This table holds mean nearest-neighbour distance, density and net spin moment per atom of 8 crystals of two elements, all worked out by calculation in VASP 6.6.1 with OFR2.

| crystal | structure | mean nearest-neighbour distance (Å) | density (g/cm³) | net moment per atom (μB) |
|---|---|---|---|---|
| Fe3Pt | Cu3Au type | 2.613 | 11.939 | 2.16 |
| CoPt | P4/mmm | 2.634 | 16.192 | 1.12 |
| InFe | P6/mmm | 2.645 | 7.989 | 1.02 |
| Fe3Sn | Cu3Au type | 2.663 | 8.898 | 1.77 |
| FeSb | P6/mmm | 2.670 | 8.199 | 1.17 |
| FePd3 | P4/mmm | 2.701 | 11.074 | 0.00 |
| FePt3 | P4/mmm | 2.727 | 18.475 | 0.00 |
| CoPt7 | Fm-3m | 2.752 | 20.063 | 0.45 |

Of the crystals listed, CoPt7 has the largest mean nearest-neighbour distance (2.752 Å). The smallest belongs to Fe3Pt (2.613 Å). On the whole, the mean nearest-neighbour distance is smaller where the net spin moment per atom is larger. Fe3Sn goes against this. Its net spin moment per atom is larger than that of CoPt (1.77 μB against 1.12 μB), yet its mean nearest-neighbour distance is larger (2.663 Å against 2.634 Å).